## Crystals of four elements: calculated density and net spin moment per atom

Using the unnamed code with PBE+D3(BJ), density and net spin moment per atom were calculated for 9 crystals of four elements. The table gives the results. Mean atomic mass follows from the chemical formula alone and is given for comparison.

```
crystal               density (g/cm³)  mean atomic mass (u)  net moment per atom (μB)
V2Sn2SeS7 (P3m1)                  4.5                    54                     0.171
Sr3Fe2Br2O5 (I4/mmm)              5.2                    51                     0.651
VMnSe2S2 (P-6m2)                  5.2                    55                     0.318
TiPt3Se7S (P3m1)                  8.4                   101                     0.012
VPt3Se7S (P3m1)                   8.6                   102                     0.118
MgTiP2Te6 (C2)                    5.4                    90                     0.059
V2WMoS8 (P-6m2)                   5.2                    53                     0.124
MgTiP2Se6 (C2)                    4.5                    61                     0.105
ReMo3Se3S5 (P3m1)                 6.6                    73                     0.044
```

The net spin moment per atom ranges from 0.012 μB for TiPt3Se7S to 0.651 μB for Sr3Fe2Br2O5. Broadly, where the net spin moment per atom is larger, the mean atomic mass is lower. VPt3Se7S and ReMo3Se3S5 go against this: VPt3Se7S has the larger net spin moment per atom (0.118 μB against 0.044 μB), yet its mean atomic mass is higher, 102 u against 73 u. Averaged over the 3 crystals that contain titanium, the net spin moment per atom is 0.059 μB, against 0.238 μB for the rest.